# Point defects in crystals that contain selenium: distance to the site's neighbours and substitution energy

Calculations with PET-OMAD-S in UPET gave the distance to the site's neighbours and substitution energy of 13 point defects in crystals that contain selenium. The table below shows the results.

| crystal | crystal structure | defect | mean distance to neighbours (Å) | substitution energy (eV) |
|---|---|---|---|---|
| K2Ag8Te3Se3 | Pmm2 | La-doped, cell of 32 atoms | 3.824 | −2.244 |
| TlMo3Se3 | P6_3/m | In-doped, cell of 28 atoms | 3.460 | 0.328 |
| SnPbTeSe | R3m | Bi-doped, cell of 28 atoms | 3.125 | 1.079 |
| HgSn2Pb3Se6 | P-1 | Sb-doped, cell of 36 atoms | 2.916 | 0.669 |
| Pb6SeS5 | P2/m | Ge-doped, cell of 24 atoms | 2.833 | 0.759 |
| IrSnSe | P2_1/c | In-doped, cell of 36 atoms | 2.730 | 0.604 |
| SnPbSeS | R3m | Cu-doped, cell of 28 atoms | 2.720 | 0.991 |
| Cd4Te2SeS | R3m | Ag-doped, cell of 32 atoms | 2.641 | 1.220 |
| WSe2 | – | As-doped, sheet, cell of 36 atoms | 2.561 | 1.032 |
| GaCuSe2 | P-4m2 | Si-doped, cell of 32 atoms | 2.353 | 1.248 |
| NiSe2 | Pa-3 | B-doped, cell of 24 atoms | 2.175 | 2.039 |
| Zr2SeC | R-3m | W-doped, cell of 28 atoms | 2.149 | 2.756 |
| ZnCdSe2 | P-4m2 | B-doped, cell of 32 atoms | 2.110 | 2.358 |

The substitution energy and the distance to the site's neighbours tend to move in opposite directions. A higher substitution energy usually goes with a smaller distance to the site's neighbours. The tendency does not hold for Bi-doped SnPbTeSe and In-doped IrSnSe. The substitution energy of Bi-doped SnPbTeSe is higher: 1.079 eV against 0.604 eV. But its distance to the site's neighbours is larger: 3.125 Å against 2.730 Å. The table holds 3 crystals that contain tellurium. The mean substitution energy is 0.018 eV for these and 1.278 eV for the rest.

Only neutral defects are considered. The pure elements serve as the source and sink of the exchanged atoms.